The volume per atom, Young's modulus, maximum zone-centre phonon frequency without LO shift and density given below for 9 crystals of space group C2/m that contain oxygen come from calculations with SevenNet-0 in SevenNet 0.13.0.

| crystal | volume per atom (Å³) | Young's modulus (GPa) | max. phonon at Γ, no LO shift (cm⁻¹) | density (g/cm³) |
|---|---|---|---|---|
| Cs2CuAuO2 | 29.18 | 17.8 | 589 | 5.3 |
| LuAg2RuO4 | 14.46 | 78.8 | 530 | 8.0 |
| SnPb2O6 | 13.61 | 93.9 | 561 | 8.5 |
| Ti3VO8 | 10.63 | 114.7 | 735 | 4.2 |
| Zr6Al2CO | 17.74 | 120.7 | 552 | 5.9 |
| ZnGa4CdO8 | 11.32 | 165.2 | 657 | 6.1 |
| HfNbIr2O8 | 11.85 | 170.9 | 674 | 9.2 |
| FeNi5O6 | 9.60 | 182.4 | 519 | 6.4 |
| ZrSi2GeO8 | 9.64 | 319.9 | 854 | 5.0 |

There is a general tendency for the Young's modulus to be lower where the volume per atom is larger. A counterexample is Zr6Al2CO, whose volume per atom (17.74 Å³) is larger than that of SnPb2O6 (13.61 Å³) but whose Young's modulus (120.7 GPa) is higher than the value for SnPb2O6 (93.9 GPa). The same holds for HfNbIr2O8 relative to Ti3VO8, where the volume per atom is larger for HfNbIr2O8 (11.85 Å³ versus 10.63 Å³) while the Young's modulus is higher for HfNbIr2O8, at 170.9 GPa against 114.7 GPa. ZrSi2GeO8 stands out with the highest Young's modulus, 319.9 GPa, whereas the lowest value, 17.8 GPa, is found for Cs2CuAuO2.